### Table of transverse speed of sound, volume per atom, shear modulus and band gap: crystals that contain lithium

For 18 crystals that contain lithium, the table shows transverse speed of sound, volume per atom, shear modulus and band gap. These are results of PBEsol calculations run in VASP.

| crystal | structure | transverse speed of sound (km/s) | volume per atom (Å³) | shear modulus (GPa) | band gap (eV) |
|---|---|---|---|---|---|
| LiF | rock salt | 4.5 | 8.018 | 53.8 | 9.1 |
| LiAl | Fd-3m | 4.4 | 15.850 | 35.3 | 0.0 |
| Li4Mg4As3P | P-43m | 3.7 | 18.977 | 38.8 | 1.2 |
| Li4Zn4SbP3 | P-43m | 3.3 | 16.578 | 45.4 | 0.4 |
| Li4BrCl3 | C2/m | 2.9 | 17.125 | 22.0 | 5.5 |
| Li2Zn2SbP | P-4m2 | 2.9 | 17.959 | 38.7 | 0.2 |
| Na3LiCl4 | Pm-3m | 2.8 | 20.754 | 16.6 | 5.2 |
| Li2NiH4 | I4/mmm | 2.7 | 7.987 | 16.6 | 0.4 |
| Li3AgCl4 | Pm-3m | 2.3 | 18.016 | 16.9 | 1.5 |
| Li4Mg4Bi3As | P-43m | 2.3 | 23.933 | 25.6 | 0.5 |
| LiMg2Ag3 | P-3m1 | 2.0 | 16.940 | 25.1 | 0.0 |
| LiSbTe2 | R-3m | 1.9 | 27.367 | 21.8 | 0.7 |
| Li2CdCl4 | spinel | 1.9 | 21.071 | 10.5 | 3.6 |
| K3LiBr4 | Pm-3m | 1.8 | 32.338 | 9.0 | 4.0 |
| Li2PtH4 | I4/mmm | 1.7 | 9.107 | 16.2 | 1.7 |
| Na2Li | Cmcm | 1.6 | 30.875 | 2.5 | 0.0 |
| LiAlPtSn | F-43m | 1.6 | 15.992 | 21.9 | 0.0 |
| LiAuSn | P6_3/mmc | 1.3 | 18.923 | 17.0 | 0.0 |

As a rule, though with exceptions, a crystal with a higher shear modulus here also has a higher transverse speed of sound. LiAuSn goes against this. Its shear modulus is higher than that of Li2CdCl4 (17.0 GPa against 10.5 GPa), yet its transverse speed of sound is lower (1.3 km/s against 1.9 km/s).

Mean shear modulus: 41.0 GPa for the 3 crystals that contain phosphorus, 20.7 GPa for the rest. The shear modulus hardly differs between Li4BrCl3 and LiAlPtSn, 22.0 GPa and 21.9 GPa. Their transverse speed of sound does: 2.9 km/s and 1.6 km/s.